Using the unnamed code at the PBE level, I obtained the formation energy, minimum optical phonon frequency, maximum zone-centre phonon frequency without LO shift and mean nearest-neighbour distance of 12 crystals that contain titanium, as listed below.

| crystal | formation energy (eV/atom) | min. optical phonon at Γ (cm⁻¹) | max. phonon at Γ, no LO shift (cm⁻¹) | mean nearest-neighbour distance (Å) |
|---|---|---|---|---|
| Ti2CuAg (P4mm) | -0.0839 | 143.96 | 291.0 | 2.70 |
| TiCo2Pd (P4mm) | -0.1683 | 108.57 | 240.8 | 2.53 |
| TiGe (P6_3/mmc) | -0.1541 | 102.70 | 315.3 | 2.53 |
| TiZnCu2S4 (I-4) | -0.7589 | 75.08 | 389.3 | 2.31 |
| Ti2Pb2N3F3 (Pmmm) | -1.3876 | -294.60 | 770.7 | 2.18 |
| TiWN2 (R-3m) | -0.7929 | 119.26 | 559.2 | 2.13 |
| Ca2TiSnO6 (P4/mmm) | -2.5502 | -171.08 | 787.9 | 2.11 |
| Ca2ZrTiO6 (I4/m) | -3.1695 | -141.19 | 798.7 | 2.08 |
| NaCa2LaTi4O12 (P-42m) | -3.0699 | -153.40 | 799.8 | 2.07 |
| Hf3Ti3N8 (Imm2) | -1.4157 | -178.49 | 810.7 | 2.00 |
| NaLuTi2O6 (Amm2) | -2.9226 | -80.32 | 771.2 | 1.96 |
| MgTi2GeO6 (R3) | -2.5318 | 53.86 | 674.6 | 1.94 |

I find the highest formation energy for Ti2CuAg (-0.0839 eV/atom) and the lowest for Ca2ZrTiO6 (-3.1695 eV/atom). In most cases, the crystal with the higher formation energy has the lower maximum zone-centre phonon frequency without LO shift. Not every pair follows this. For Hf3Ti3N8 the formation energy is -1.4157 eV/atom and for NaLuTi2O6 it is -2.9226 eV/atom, so Hf3Ti3N8 has the higher formation energy, yet the maximum zone-centre phonon frequency without LO shift of Hf3Ti3N8, 810.7 cm⁻¹, is higher than that of NaLuTi2O6, 771.2 cm⁻¹. The phonon frequencies in the table include a negative value. By convention this denotes an imaginary frequency, and an imaginary frequency shows that the structure is not stable as given.